The 13 films with (101) faces in the following table were each treated with PBEsol in the unnamed plane-wave code, and the table shows the calculated maximum atomic spin moment and work function.

| crystal | crystal structure | film | max. spin moment of an atom (μB) | work function (eV) |
|---|---|---|---|---|
| NbNiGe2(101) | P4/nmm | 10.1 Å | 0.000 | 4.826 |
| Co5Si3Ge2(101) | P4/mmm | 10.8 Å | 0.612 | 4.858 |
| V4Al2Fe5Co(101) | – | 11 Å, Co at the surface | 0.679 | 3.944 |
| PaBr4(101) | I4_1/amd | 5.9 Å | 0.880 | 4.728 |
| VO2(101) | P4_2/mnm | 9.5 Å | 1.119 | 4.947 |
| Al5Co4Ru(101) | P4/mmm | 11.2 Å | 1.465 | 4.179 |
| Al9Co8CuRu2(101) | – | 11 Å, Cu at the surface | 1.469 | 4.452 |
| RbFe2Bi2(101) | I4/mmm | 7.0 Å | 2.502 | 3.117 |
| BaMn2P2(101) | – | 11 Å, P at the surface | 2.561 | 3.961 |
| Fe3Ni5Ru2(101) | – | 10 Å, Ru at the surface | 2.561 | 5.332 |
| Ba3Mn6As2P4(101) | – | 11 Å, As at the surface | 2.679 | 4.076 |
| MnAl(101) | P4/mmm | 8.5 Å | 2.730 | 4.710 |
| EuFe2As2(101) | I4/mmm | 3.7 Å | 6.637 | 4.495 |

The largest maximum atomic spin moment here is that of EuFe2As2(101), 6.637 μB, and the smallest is found for NbNiGe2(101), 0.000 μB. For this set of crystals, the work function neither rises nor falls consistently with the maximum atomic spin moment. Of the crystals in the table, 4 contain iron. Their mean maximum atomic spin moment is 3.095 μB, whereas that of the rest is 1.502 μB.